**Notes on films that contain oxygen: electron affinity, band gap and ionisation energy**

Each row is one of 9 films that contain oxygen. The columns hold the electron affinity, band gap and ionisation energy. We calculated them in SIESTA 5.4.2 with PBEsol+D3. Before these calculations, the structures had been relaxed with PBEsol.

<table>
<tr><th>crystal</th><th>crystal structure</th><th>film</th><th>electron affinity (eV)</th><th>band gap (eV)</th><th>ionisation energy (eV)</th></tr>
<tr><td>MgZnO2(10-10)</td><td>R-3m</td><td>3.5 Å</td><td>3.733</td><td>1.63</td><td>5.4</td></tr>
<tr><td>MgZn5O6(10-10)</td><td>P31m</td><td>14.6 Å</td><td>4.493</td><td>1.53</td><td>6.0</td></tr>
<tr><td>LiAlO2(001)</td><td>P4_12_12</td><td>14.1 Å</td><td>2.507</td><td>3.89</td><td>6.4</td></tr>
<tr><td>GaInO3(001)</td><td>C2/m</td><td>11.8 Å</td><td>5.900</td><td>0.54</td><td>6.4</td></tr>
<tr><td>ZnGeO3(11-20)</td><td>R3c</td><td>5.0 Å</td><td>5.159</td><td>1.29</td><td>6.5</td></tr>
<tr><td>AlInO3(11-20)</td><td>R3c</td><td>5.2 Å</td><td>4.799</td><td>1.67</td><td>6.5</td></tr>
<tr><td>CdSe2O5(001)</td><td>C2/c</td><td>7.8 Å</td><td>3.515</td><td>3.00</td><td>6.5</td></tr>
<tr><td>SiGeO4(001)</td><td>P2_1/c</td><td>4.7 Å</td><td>3.880</td><td>4.22</td><td>8.1</td></tr>
<tr><td>SiO2(0001)</td><td>P3_221</td><td>12.7 Å</td><td>4.594</td><td>3.85</td><td>8.4</td></tr>
</table>

Compare the electron affinity with the band gap. On the whole, a larger electron affinity comes with a smaller band gap. The tendency does not always hold. For SiO2(0001) the electron affinity is 4.594 eV, for MgZnO2(10-10) it is 3.733 eV. The band gap of SiO2(0001) is 3.85 eV, which is larger than the 1.63 eV of MgZnO2(10-10).

Also look at AlInO3(11-20) and MgZn5O6(10-10). With 4.799 eV, AlInO3(11-20) has a larger electron affinity than MgZn5O6(10-10), which has 4.493 eV. The band gap does not follow. It is 1.67 eV for AlInO3(11-20) and 1.53 eV for MgZn5O6(10-10). So the band gap of AlInO3(11-20) is larger. The 3 crystals that contain zinc have a mean band gap of 1.48 eV. For the others the mean is 2.86 eV.